For 8 crystals of space group C2/c that contain sulfur I calculated the volume per atom, lattice parameter c and minimum direct gap with PBEsol, using Quantum ESPRESSO, and collected the results below. The mean atomic mass column isn't a calculated result. It follows directly from the formula.

\begin{tabular}{lrrrr}
\hline
crystal & volume per atom (Å³) & c (Å) & minimum direct gap (eV) & mean atomic mass (u) \\
\hline
BaS2 & 28.4 & 8.9844 & 1.476 & 67 \\
La2SO6 & 13.5 & 8.3290 & 4.981 & 45 \\
SrC2S2N2 & 18.5 & 8.0038 & 3.730 & 29 \\
KSbS2 & 28.4 & 6.8545 & 1.425 & 56 \\
Na3BS3 & 20.4 & 8.3077 & 2.607 & 25 \\
AlInS2 & 23.2 & 5.8852 & 0.807 & 51 \\
Zr3HfS8 & 20.1 & 6.2165 & 0.841 & 59 \\
LaNbS4 & 22.6 & 6.1461 & 0.356 & 60 \\
\hline
\end{tabular}

Lattice parameter c and minimum direct gap tend to move together here. The crystals with a larger lattice parameter c mostly show a larger minimum direct gap. BaS2 and SrC2S2N2 go against this. BaS2 has the larger lattice parameter c of the two (8.9844 Å against 8.0038 Å), yet its minimum direct gap is smaller: 1.476 eV against 3.730 eV. Look at La2SO6 and Na3BS3: lattice parameter c of 8.3290 Å and 8.3077 Å, nearly equal, minimum direct gap of 4.981 eV and 2.607 eV, clearly not. BaS2 has the largest lattice parameter c in the table at 8.9844 Å, and AlInS2 the smallest at 5.8852 Å.